### Crystals that contain indium: calculated density, mean nearest-neighbour distance and density of states near the Fermi level

We calculated the density, mean nearest-neighbour distance and density of states near the Fermi level of 8 crystals that contain indium with PBE+D3 in VASP 6.6.1. The table gives the values. Unlike the other columns, the mean atomic mass did not come from the calculations. It followed directly from the formula.

```
crystal     structure  density (g/cm³)  mean nearest-neighbour distance (Å)  DOS within 0.2 eV of the Fermi level (states/eV per atom)  mean atomic mass (u)
InAu             Cmmm           12.378                                2.840                                                      0.352                155.89
InAu        rock salt           11.480                                2.825                                                      0.354                155.89
In2Au    antifluorite            9.873                                2.856                                                      0.347                142.20
InTe        rock salt            6.649                                3.117                                                      0.487                121.21
AgInTe2           R3m            5.881                                2.763                                                      0.178                119.47
InBP2            P3m1            4.326                                2.131                                                      0.118                 46.89
InBP2             R3m            4.287                                2.125                                                      0.066                 46.89
Sr3In           Fm-3m            3.958                                3.720                                                      0.777                 94.42
```

Of the crystals in the table, Sr3In had the highest density of states near the Fermi level, at 0.777 states/eV per atom, and InBP2 (R3m) the lowest density of states near the Fermi level, at 0.066 states/eV per atom. On the whole, the mean nearest-neighbour distance was larger where the density of states near the Fermi level was higher, although the tendency was not strict. Against this tendency, InAu (rock salt) had a higher density of states near the Fermi level than In2Au (0.354 states/eV per atom against 0.347 states/eV per atom) but a mean nearest-neighbour distance that was smaller (2.825 Å against 2.856 Å).